## Point defects in crystals that contain silicon, computed change in volume per atom, substitution energy and distance to the site's neighbours

For 12 point defects in crystals that contain silicon, change in volume per atom, substitution energy and distance to the site's neighbours were calculated with PET-OMat-S, using UPET. The results are tabulated below.

| crystal | crystal structure | defect | change in volume (%) | substitution energy (eV) | mean distance to neighbours (Å) |
|---|---|---|---|---|---|
| HfTiSiC | Pmc2_1 | B-doped, cell of 32 atoms | 0.61 | -1.29 | 2.089 |
| Si2Ge3Sn | Imm2 | Sb-doped, +2.4% biaxial strain in the (001) plane, cell of 30 atoms | 1.08 | 0.42 | 2.730 |
| Hf2Si3C5 | P3m1 | N-doped, cell of 30 atoms | -0.79 | -1.31 | 1.983 |
| SiGe | P-6m2 | Mn-doped, cell of 36 atoms | 0.48 | 1.84 | 2.422 |
| Mo5SiB2 | I4/mcm | In-doped, cell of 32 atoms | 2.34 | 3.35 | 2.724 |
| RuSi | P2_13 | Ni-doped, cell of 64 atoms | -0.48 | 0.20 | 2.673 |
| Mg2Pd3Si | R-3m | Al-doped, cell of 24 atoms | 0.93 | -0.04 | 2.515 |
| TiSi | Cmmm | Bi-doped, cell of 32 atoms | 4.67 | 2.14 | 2.948 |
| ZnSiO3 | R32 | Cd-doped, cell of 40 atoms | 2.10 | 1.51 | 2.134 |
| WSiC2 | R3m | V-doped, cell of 28 atoms | -0.65 | -0.75 | 2.002 |
| Si7Ge | R3m | N-doped, cell of 32 atoms | -4.15 | 1.22 | 2.051 |
| IrSi | Pnma | Ga-doped, cell of 32 atoms | 0.26 | 0.76 | 2.633 |

Change in volume per atom is largest for Bi-doped TiSi, at 4.67 %, and smallest for N-doped Si7Ge, at -4.15 %. Change in volume per atom and distance to the site's neighbours tend to rise together: where change in volume per atom is larger, distance to the site's neighbours is usually larger. Cd-doped ZnSiO3 and Ni-doped RuSi break the pattern. Change in volume per atom: 2.10 % for Cd-doped ZnSiO3, -0.48 % for Ni-doped RuSi. Distance to the site's neighbours: 2.134 Å for Cd-doped ZnSiO3, 2.673 Å for Ni-doped RuSi, so the distance to the site's neighbours of Cd-doped ZnSiO3 is smaller. Mean change in volume per atom: -0.86 % for the 3 crystals that contain germanium, 1.00 % for the rest.